Using the unnamed code at the PBE level, we obtained the elastic constant C12, minimum optical phonon frequency, volume per atom and elastic constant C44 of 13 crystals of space group P4/mmm that contain oxygen, as listed below.

| crystal | C12 (GPa) | min. optical phonon at Γ (cm⁻¹) | volume per atom (Å³) | C44 (GPa) |
|---|---|---|---|---|
| BaSnTeO2 | 78 | −125.9 | 22.93 | 13 |
| BaSnSeO2 | 82 | −120.8 | 20.00 | 28 |
| BaSnSO2 | 85 | −114.0 | 18.50 | 39 |
| Ba2ZrPbO6 | 68 | 65.0 | 15.67 | 68 |
| NaLaZr2O6 | 63 | −94.0 | 14.14 | 56 |
| GaPb2SbO6 | 94 | −66.1 | 13.02 | 58 |
| Sr2NbAlO6 | 93 | −35.7 | 12.33 | 106 |
| BaSrGe2O6 | 97 | 114.3 | 11.96 | 136 |
| LiLaTi2O6 | 89 | −214.8 | 11.80 | 69 |
| SrGe2PbO6 | 104 | 47.5 | 11.64 | 135 |
| SrCaGe2O6 | 102 | 87.0 | 11.13 | 132 |
| Al2SnPbO6 | 187 | −191.4 | 10.76 | 5 |
| SrHfAl2O6 | 138 | −212.7 | 10.25 | 141 |

Across the table, elastic constant C12 and volume per atom broadly move in opposite directions. One departure from this trend involves BaSnSeO2 and NaLaZr2O6: although the elastic constant C12 of BaSnSeO2 is higher (82 GPa versus 63 GPa), its volume per atom, 20.00 Å³, is larger than that of NaLaZr2O6, 14.14 Å³. Where a frequency in the table is negative, it represents an imaginary mode, and the structure cannot be regarded as stable in this form.